The table below collects the calculated density and volume per atom of 9 crystals that contain sodium, obtained with PBE in the unnamed plane-wave code. The mean atomic mass is given by the chemical formula alone and was not calculated.

| crystal | structure | density (g/cm³) | volume per atom (Å³) | mean atomic mass (u) |
|---|---|---|---|---|
| NaW | P6/mmm | 8.803 | 19.5 | 103 |
| NaAg2I3 | R-3m | 3.227 | 53.1 | 103 |
| NaRu | P4/mmm | 6.111 | 16.9 | 62 |
| NaCu | WC type | 4.064 | 17.7 | 43 |
| NaSc | P2_13 | 1.979 | 28.5 | 34 |
| Na3Ti | Cu3Au type | 1.709 | 28.4 | 29 |
| Na3B2 | P-3m1 | 1.410 | 21.3 | 18 |
| NaB | rock salt | 1.443 | 19.4 | 17 |
| Na3H2 | P-3m1 | 1.295 | 18.2 | 14 |

No clear connection between the mean atomic mass and the volume per atom appears in these data.